Crystals of space group P3m1 that contain tin: elastic constant C13, maximum zone-centre phonon frequency without LO shift, shear modulus and elastic constant C33

We run UPET with PET-OMat-S on 11 crystals of space group P3m1 that contain tin and report their calculated elastic constant C13, maximum zone-centre phonon frequency without LO shift, shear modulus and elastic constant C33 in the table.

<table>
<tr><th>crystal</th><th>C13 (GPa)</th><th>max. phonon at Γ, no LO shift (cm⁻¹)</th><th>shear modulus (GPa)</th><th>C33 (GPa)</th></tr>
<tr><td>Nb2CoCuSn2</td><td>94</td><td>225.46</td><td>53.67</td><td>139</td></tr>
<tr><td>Si4GeSnC4</td><td>91</td><td>822.48</td><td>83.83</td><td>315</td></tr>
<tr><td>Ti2CoCuSn2</td><td>81</td><td>240.00</td><td>43.02</td><td>99</td></tr>
<tr><td>Pd3Pt2Ge2Sn3</td><td>74</td><td>193.89</td><td>5.79</td><td>93</td></tr>
<tr><td>Ag2PdSn</td><td>73</td><td>184.74</td><td>15.08</td><td>129</td></tr>
<tr><td>AuPdSn2</td><td>67</td><td>190.51</td><td>14.62</td><td>124</td></tr>
<tr><td>InAu2SnSb</td><td>52</td><td>128.99</td><td>3.61</td><td>65</td></tr>
<tr><td>Si5Ge2Sn5</td><td>42</td><td>401.30</td><td>21.12</td><td>85</td></tr>
<tr><td>TiSnPbC</td><td>40</td><td>609.45</td><td>28.46</td><td>122</td></tr>
<tr><td>Ge4SnC</td><td>39</td><td>584.06</td><td>26.94</td><td>125</td></tr>
<tr><td>Si6Ge7Sn2C</td><td>34</td><td>694.66</td><td>31.11</td><td>153</td></tr>
</table>

A higher maximum zone-centre phonon frequency without LO shift tends to go with a higher shear modulus in this set. One exception involves TiSnPbC and Nb2CoCuSn2. The maximum zone-centre phonon frequency without LO shift of TiSnPbC is higher (609.45 cm⁻¹ against 225.46 cm⁻¹), but its shear modulus is lower (28.46 GPa against 53.67 GPa). The comparison of Pd3Pt2Ge2Sn3 with Ag2PdSn gives a further exception. With 193.89 cm⁻¹ against 184.74 cm⁻¹, Pd3Pt2Ge2Sn3 has the higher maximum zone-centre phonon frequency without LO shift, while its shear modulus of 5.79 GPa is lower than the 15.08 GPa of Ag2PdSn. The 3 crystals that contain palladium have a mean shear modulus of 11.83 GPa, the others one of 36.47 GPa. The shear modulus ranges from 3.61 GPa for InAu2SnSb to 83.83 GPa for Si4GeSnC4.